None of the numbers below were measured. The band gap, ionisation energy and electron affinity of these 10 films with (010) faces were calculated with PBEsol in SIESTA 5.4.2. These calculations start from structures that had already been relaxed with another method, PBE.

| crystal | crystal structure | film | band gap (eV) | ionisation energy (eV) | electron affinity (eV) |
|---|---|---|---|---|---|
| YSc2AlN4(010) | C2/m | 4.8 Å | 0.4 | 3.2 | 2.74 |
| Li2ZrO3(010) | C2/c | 4.5 Å | 1.7 | 4.6 | 2.93 |
| ZrHfO4(010) | Pc | 10.1 Å | 3.3 | 6.9 | 3.60 |
| AlBN2(010) | Cm | 4.1 Å | 1.2 | 4.9 | 3.70 |
| ZrTiO4(010) | P2_12_12 | 5.1 Å | 2.9 | 6.6 | 3.72 |
| Ge2TeS(010) | Cm | 4.0 Å | 1.0 | 4.9 | 3.94 |
| TaNbO5(010) | Cm | 3.9 Å | 2.6 | 6.5 | 3.94 |
| Ag2GeS3(010) | Cmc2_1 | 7.0 Å | 1.3 | 5.7 | 4.40 |
| Ta2O5(010) | Pmmn | 19.7 Å | 0.9 | 5.5 | 4.65 |
| SiGeO4(010) | Cmmm | 6.2 Å | 2.2 | 8.0 | 5.86 |

- There is a clear tendency here for a higher ionisation energy to come with a larger band gap.
- The trend does not hold for Ta2O5(010) and Li2ZrO3(010). With 5.5 eV against 4.6 eV, Ta2O5(010) is the one whose ionisation energy is higher, but its band gap is smaller (0.9 eV against 1.7 eV).
- The 6 crystals that contain oxygen have a mean band gap of 2.3 eV, compared with 1.0 eV for the rest.
- ZrHfO4(010) has the largest band gap in the table, at 3.3 eV, and YSc2AlN4(010) the smallest, at 0.4 eV.